The table below lists band gap, density and mean nearest-neighbour distance for 7 crystals of space group P4_2/nmc, all calculated with LDA in GPAW.

| crystal | band gap (eV) | density (g/cm³) | mean nearest-neighbour distance (Å) |
|---|---|---|---|
| TiO2 | 2.4 | 4.740 | 1.88 |
| HfO2 | 4.5 | 11.006 | 2.05 |
| GeS2 | 1.0 | 3.662 | 2.23 |
| HfS2 | 0.4 | 6.967 | 2.50 |
| ZrS2 | 0.6 | 4.403 | 2.52 |
| HfSe2 | 0.0 | 8.328 | 2.63 |
| ZrSe2 | 0.3 | 6.087 | 2.65 |

The largest mean nearest-neighbour distance in the table belongs to ZrSe2 (2.65 Å), the smallest to TiO2 (1.88 Å). For most of these crystals, a larger band gap goes along with a smaller mean nearest-neighbour distance. The tendency does not hold for HfO2 compared with TiO2. Although the band gap of HfO2 is larger, at 4.5 eV against 2.4 eV, its mean nearest-neighbour distance of 2.05 Å is larger than the 1.88 Å of TiO2. Look at HfO2 2.05 Å, HfS2 2.50 Å, HfSe2 2.63 Å: a single element moves down its group, and the mean nearest-neighbour distance goes up every time. Band gaps calculated with LDA are usually smaller than measured ones.